For 15 crystals of space group Imma, the density of states near the Fermi level and mean nearest-neighbour distance given here were calculated with PBE, using VASP. The mean atomic mass is included for comparison. It follows from the formula and was not calculated.

```json
[
  {"crystal": "TiVW", "DOS within 0.2 eV of the Fermi level (states/eV per atom)": 1.4, "mean nearest-neighbour distance (Å)": 2.70, "mean atomic mass (u)": 94},
  {"crystal": "HfVW", "DOS within 0.2 eV of the Fermi level (states/eV per atom)": 1.2, "mean nearest-neighbour distance (Å)": 2.78, "mean atomic mass (u)": 138},
  {"crystal": "ZrVW", "DOS within 0.2 eV of the Fermi level (states/eV per atom)": 1.2, "mean nearest-neighbour distance (Å)": 2.80, "mean atomic mass (u)": 109},
  {"crystal": "ZrHfMn", "DOS within 0.2 eV of the Fermi level (states/eV per atom)": 1.0, "mean nearest-neighbour distance (Å)": 2.71, "mean atomic mass (u)": 108},
  {"crystal": "ScPdIr", "DOS within 0.2 eV of the Fermi level (states/eV per atom)": 0.9, "mean nearest-neighbour distance (Å)": 2.76, "mean atomic mass (u)": 115},
  {"crystal": "ScFeRh", "DOS within 0.2 eV of the Fermi level (states/eV per atom)": 0.8, "mean nearest-neighbour distance (Å)": 2.61, "mean atomic mass (u)": 68},
  {"crystal": "ScPdRu", "DOS within 0.2 eV of the Fermi level (states/eV per atom)": 0.8, "mean nearest-neighbour distance (Å)": 2.69, "mean atomic mass (u)": 84},
  {"crystal": "YZnPb", "DOS within 0.2 eV of the Fermi level (states/eV per atom)": 0.7, "mean nearest-neighbour distance (Å)": 2.99, "mean atomic mass (u)": 120},
  {"crystal": "HfMnW", "DOS within 0.2 eV of the Fermi level (states/eV per atom)": 0.7, "mean nearest-neighbour distance (Å)": 2.70, "mean atomic mass (u)": 139},
  {"crystal": "TiVMn", "DOS within 0.2 eV of the Fermi level (states/eV per atom)": 0.6, "mean nearest-neighbour distance (Å)": 2.55, "mean atomic mass (u)": 51},
  {"crystal": "HfCrW", "DOS within 0.2 eV of the Fermi level (states/eV per atom)": 0.5, "mean nearest-neighbour distance (Å)": 2.73, "mean atomic mass (u)": 138},
  {"crystal": "SrAg2", "DOS within 0.2 eV of the Fermi level (states/eV per atom)": 0.4, "mean nearest-neighbour distance (Å)": 3.00, "mean atomic mass (u)": 101},
  {"crystal": "Si2Sn", "DOS within 0.2 eV of the Fermi level (states/eV per atom)": 0.1, "mean nearest-neighbour distance (Å)": 2.45, "mean atomic mass (u)": 58},
  {"crystal": "SiSn2", "DOS within 0.2 eV of the Fermi level (states/eV per atom)": 0.1, "mean nearest-neighbour distance (Å)": 2.66, "mean atomic mass (u)": 89},
  {"crystal": "Si4C", "DOS within 0.2 eV of the Fermi level (states/eV per atom)": 0.1, "mean nearest-neighbour distance (Å)": 2.13, "mean atomic mass (u)": 25}
]
```

In general, the mean nearest-neighbour distance tends to be larger where the mean atomic mass is higher, though not in every case. Not every pair follows the pattern. For HfMnW and SrAg2, the mean atomic masses are 139 u and 101 u, so HfMnW has the higher mean atomic mass, yet the mean nearest-neighbour distances are 2.70 Å and 3.00 Å, and the mean nearest-neighbour distance of HfMnW is the smaller one. Moving one element down its group gives the series TiVW 2.70 Å, ZrVW 2.80 Å, HfVW 2.78 Å, and along it the mean nearest-neighbour distance changes direction. The mean nearest-neighbour distance is largest for SrAg2 and smallest for Si4C, with values of 3.00 Å and 2.13 Å.